With r2SCAN+rVV10 in VASP, the band gaps were calculated for 8 crystals of four elements. The table collects the results. The geometries come from an earlier relaxation with HSE06. The column for mean atomic mass comes straight from the formula of each crystal, not from the calculations.

```
crystal,band gap (eV),mean atomic mass (u)
RuPb2BiO6 (Fm-3m),0.1,82.0
NaFeBi2O6 (R3),0.6,59.3
Ba2RuBiO6 (Fm-3m),0.7,68.1
YSc3InN5 (Imm2),1.0,40.9
NaFeSb2O6 (R3),1.5,41.8
LaInAu2O4 (C2/m),1.7,89.0
LaScAu2O4 (C2/m),2.6,80.2
TaVBi2O8 (P2/c),3.0,64.8
```

In this table, band gap and mean atomic mass show no clear relation. The largest band gap in the table belongs to TaVBi2O8, at 3.0 eV, and the smallest to RuPb2BiO6, at 0.1 eV.